Summary of surface energy and mean nearest-neighbour distance for films that contain molybdenum

Listed below are 15 films that contain molybdenum together with their surface energy and mean nearest-neighbour distance. Each value comes from a calculation with MACE-MPA-0 in MACE 0.3.16.

| crystal | crystal structure | film | surface energy (J/m²) | mean nearest-neighbour distance (Å) |
|---|---|---|---|---|
| TaMoN2(100) | Imm2 | 4.3 Å | 2.30 | 2.085 |
| HfMoCN(11-20) | P3m1 | 9.0 Å | 2.06 | 2.100 |
| Ni6MoSi6(10-11) | P6/mmm | 3.7 Å | 1.76 | 2.257 |
| MoP(11-20) | WC type | 6.4 Å | 2.29 | 2.398 |
| WMo2(10-10) | CdI2 type | 3.8 Å | 2.93 | 2.477 |
| MoAs(11-20) | P6_3/mmc | 8.3 Å | 1.46 | 2.480 |
| Ni4Mo(110) | I4/m | 8.1 Å | 2.77 | 2.482 |
| TiMoSi2Ge2(100) | C2 | 8.4 Å | 1.54 | 2.566 |
| Al5Mo(10-10) | P6_322 | 4.2 Å | 1.84 | 2.575 |
| WMo2Si6(001) | Immm | 19.2 Å | 2.64 | 2.579 |
| W5Mo2(100) | Fmmm | 4.7 Å | 3.88 | 2.638 |
| W2Mo(001) | I4/mmm | 4.7 Å | 4.00 | 2.656 |
| RbRuMoAs2(100) | I-4m2 | 7.8 Å | 0.89 | 2.697 |
| VPt4Mo(100) | C2/m | 12.6 Å | 2.14 | 2.715 |
| TaMo(010) | Cmmm | 14.0 Å | 2.71 | 2.748 |

The highest surface energy in the table belongs to W2Mo(001) (4.00 J/m²), and the lowest belongs to RbRuMoAs2(100) (0.89 J/m²). In this table, the surface energy and the mean nearest-neighbour distance show no clear relation to each other. The 4 crystals that contain tungsten have a mean surface energy of 3.36 J/m². For the others, the mean is 1.98 J/m².